### Table of surface energy, band gap, electron affinity and ionisation energy for films that contain cadmium

VASP calculations with PBE gave the surface energy, band gap, electron affinity and ionisation energy of the 14 films that contain cadmium in the table.

| crystal | crystal structure | film | surface energy (J/m²) | band gap (eV) | electron affinity (eV) | ionisation energy (eV) |
|---|---|---|---|---|---|---|
| CdSb2(100) | Pna2_1 | 17.0 Å | 0.2 | 0.83 | 3.63 | 4.456 |
| Zn4CdSe4S(100) | Imm2 | 4.1 Å | 0.2 | 2.32 | 3.55 | 5.867 |
| CdZnS2(11-20) | P3m1 | 4.0 Å | 0.2 | 2.64 | 3.62 | 6.264 |
| CdPdO2(110) | Pmna | 3.5 Å | 0.8 | 0.64 | 4.84 | 5.478 |
| MnCdTe2(100) | Pmn2_1 | 9.2 Å | 0.2 | 0.68 | 4.17 | 4.845 |
| Zn2Cd3Se3S2(010) | Cm | 6.2 Å | 0.3 | 1.70 | 4.08 | 5.778 |
| BaCd2Sb2(10-11) | P-3m1 | 3.7 Å | 0.3 | 0.66 | 3.26 | 3.922 |
| Cd2SnO4(010) | Pbam | 5.1 Å | 0.8 | 0.91 | 4.72 | 5.624 |
| Cd3Hg2SeS4(11-20) | R3m | 6.4 Å | 0.3 | 1.28 | 4.43 | 5.710 |
| Cd4Te3Se(11-20) | R3m | 11.5 Å | 0.2 | 1.16 | 4.20 | 5.366 |
| ZnCd2Te3(11-20) | P3m1 | 9.1 Å | 0.2 | 1.45 | 3.85 | 5.307 |
| ZnCd2SeS2(010) | Imm2 | 8.3 Å | 0.3 | 1.48 | 4.27 | 5.750 |
| CdHgS2(11-20) | R3m | 6.3 Å | 0.3 | 1.30 | 4.46 | 5.751 |
| Zn2CdS3(100) | I-4m2 | 3.9 Å | 0.3 | 2.36 | 3.59 | 5.953 |

On the whole, the ionisation energy is higher for crystals whose band gap is larger. The tendency fails for CdSb2(100) compared with CdPdO2(110). Its band gap is larger (0.83 eV against 0.64 eV), but its ionisation energy is lower (4.456 eV against 5.478 eV). The largest band gap belongs to CdZnS2(11-20), at 2.64 eV, and the smallest band gap to CdPdO2(110), at 0.64 eV.